# Table of crystals of space group P-4m2 that contain phosphorus with their computed band gap, estimated Vickers hardness and elastic constant C33

Let's start with the table. It holds the band gap, estimated Vickers hardness and elastic constant C33 of 13 crystals of space group P-4m2 that contain phosphorus, all computed with PBEsol in VASP.

```
crystal,band gap (eV),estimated Vickers hardness (GPa),C33 (GPa)
AlB3P4,0.30,15.8,288.2
B2SbP,0.47,16.8,258.1
Ga2PN,0.00,10.0,173.2
Ga4AsP3,1.30,7.6,128.6
Al2Ga3InP6,1.29,7.0,124.2
AlGa2InP4,1.34,6.7,122.0
Al4AsP3,1.26,6.7,121.8
Ga2AsP,1.05,7.2,121.1
Al3AsP2,1.20,6.6,120.4
GaIn3P4,0.70,5.4,103.3
In4AsP3,0.30,4.7,90.0
In6SbAs2P3,0.00,4.1,81.5
In2SbP,0.00,3.7,75.6
```

If you sort by elastic constant C33, the estimated Vickers hardness tends to climb along with it. It is a tendency, not a strict rule. AlGa2InP4 and Ga2AsP go against the trend. AlGa2InP4 has the higher elastic constant C33 of the two (122.0 GPa versus 121.1 GPa), but its estimated Vickers hardness of 6.7 GPa is lower than the 7.2 GPa we get for Ga2AsP. A quick split helps here: the 6 crystals that contain indium come to 99.4 GPa in mean elastic constant C33, the others to 173.1 GPa. If you scan the elastic constant C33 column, the top value belongs to AlB3P4 with 288.2 GPa and the bottom value to In2SbP with 75.6 GPa. Here is a series that isn't monotonic: Al4AsP3 121.8 GPa, Ga4AsP3 128.6 GPa, In4AsP3 90.0 GPa. One element moves down its group, and the elastic constant C33 changes direction along the way.